**Gap between filled and empty levels and maximum atomic spin moment for a set of point defects in crystals that contain chlorine**

This table covers 8 point defects in crystals that contain chlorine. For each, it gives the gap between filled and empty levels and maximum atomic spin moment, calculated with HSE03 in VASP. The structures come from an earlier relaxation with PBE.

| crystal | crystal structure | defect | gap between filled and empty levels (eV) | max. spin moment of an atom (μB) |
|---|---|---|---|---|
| CsMgCl3 | P6_3/mmc | Cs vacancy, cell of 29 atoms | 0.1 | 0.058 |
| ZnGeCl6 | – | Zn vacancy, sheet, cell of 31 atoms | 0.2 | 0.222 |
| AgCl | rock salt | 12.5% S | 0.0 | 0.223 |
| AlCl3 | – | Si-doped, sheet, cell of 32 atoms | 1.0 | 0.317 |
| Cs3RbCl4 | Cmmm | Cl interstitial, cell of 33 atoms | 1.7 | 0.420 |
| CsRb3ICl3 | Pm-3m | Se-doped, cell of 32 atoms | 1.3 | 0.514 |
| TiZnCl2O2 | – | S-doped, sheet, cell of 24 atoms | 1.9 | 0.550 |
| FeH4Cl2O2 | C2/m | Cl vacancy, cell of 35 atoms | 1.5 | 3.677 |

The gap between filled and empty levels ranges from 0.0 eV for AgCl with 12.5% S to 1.9 eV for S-doped TiZnCl2O2. The gap between filled and empty levels largely follows the maximum atomic spin moment. Crystals with a larger maximum atomic spin moment mostly show a larger gap between filled and empty levels. Compare AgCl with 12.5% S with the Cs vacancy in CsMgCl3. The maximum atomic spin moment of AgCl with 12.5% S is larger, at 0.223 μB against 0.058 μB. But its gap between filled and empty levels is smaller, at 0.0 eV against 0.1 eV.